Results for crystals of space group Cmcm that contain magnesium: mean nearest-neighbour distance and band gap

We consider 10 crystals of space group Cmcm that contain magnesium. Their mean nearest-neighbour distance and band gap were computed in GPAW at the PBE level and are listed below. One column differs in kind. The mean atomic mass follows from the formula and is not a calculated result.

| crystal | mean atomic mass (u) | mean nearest-neighbour distance (Å) | band gap (eV) |
|---|---|---|---|
| Mg | 24.30 | 3.1761 | 0.000 |
| Mg2Cd | 53.67 | 3.0725 | 0.000 |
| Li2Mg | 12.73 | 2.9385 | 0.000 |
| YMgGe | 61.95 | 2.8706 | 0.000 |
| MgAl2Cu | 35.45 | 2.5466 | 0.000 |
| MgMn2Se3 | 61.85 | 2.6961 | 0.532 |
| MgTi2O5 | 25.00 | 1.9017 | 2.804 |
| MgSeO4 | 27.88 | 1.7292 | 2.969 |
| MgCdHF3 | 32.45 | 1.9196 | 4.140 |
| CaMgF4 | 23.40 | 2.0630 | 5.795 |

- Among these crystals, the mean nearest-neighbour distance of Mg is largest, namely 3.1761 Å. That of MgSeO4 is smallest, namely 1.7292 Å.
- Crystals with a larger band gap tend to have a smaller mean nearest-neighbour distance. The rule is not strict.
- Not every pair follows this. CaMgF4 has a band gap of 5.795 eV, and MgTi2O5 one of 2.804 eV. The mean nearest-neighbour distance of CaMgF4 is larger, however, at 2.0630 Å compared with 1.9017 Å.